**Computed product of resistivity and mean free path, c-axis Drude plasma energy and Fermi velocity across crystals of space group R-3m**

For this exercise we computed the product of resistivity and mean free path, c-axis Drude plasma energy and Fermi velocity of 15 crystals of space group R-3m with PBE, using VASP 6.6.1, and collected the results in the following table. Keep in mind that the mean atomic mass needs no calculation at all: the formula alone determines it.

```
crystal  resistivity × mean free path (×10⁻¹⁶ Ω m²)  mean atomic mass (u)  c-axis Drude plasma energy (eV)  mean Fermi velocity (×10⁵ m/s)
NaTiS2                                       28.745                  33.7                            0.871                           2.538
CoPtSe2                                      12.548                 103.0                            3.084                           2.821
TiNbAl2                                      10.570                  48.7                            3.888                           2.876
ZrVSi2                                       11.772                  49.6                            3.499                           2.905
TiAl2Rh                                       9.038                  51.2                            4.344                           2.909
CoNi2Pt                                       5.914                  92.8                            5.153                           3.036
Co2NiCu                                       6.444                  60.0                            5.577                           3.124
Ca2N                                         32.303                  31.4                            0.941                           4.597
HfTiB2                                        8.237                  62.0                            5.938                           5.086
ZrTiC2                                       26.614                  40.8                            3.552                           5.491
RhMo                                          5.104                  99.4                            6.997                           5.832
IrMo                                          5.447                 144.1                            7.245                           6.229
Al2PN                                        13.418                  24.7                            4.585                           8.161
Al3Cu                                         6.669                  36.1                            9.712                          10.197
In                                            7.744                 114.8                           10.277                          11.721
```

As for the product of resistivity and mean free path, the two ends of the range are marked by Ca2N with 32.303 ×10⁻¹⁶ Ω m² and by RhMo with 5.104 ×10⁻¹⁶ Ω m². On the whole, the c-axis Drude plasma energy falls as the product of resistivity and mean free path rises: where the product of resistivity and mean free path is larger, the c-axis Drude plasma energy is usually lower. Not every pair follows the trend. Compare In and CoNi2Pt: the product of resistivity and mean free path is 7.744 ×10⁻¹⁶ Ω m² for In and 5.914 ×10⁻¹⁶ Ω m² for CoNi2Pt, while the c-axis Drude plasma energy is 10.277 eV and 5.153 eV, so here the c-axis Drude plasma energy is higher for the crystal whose product of resistivity and mean free path is larger.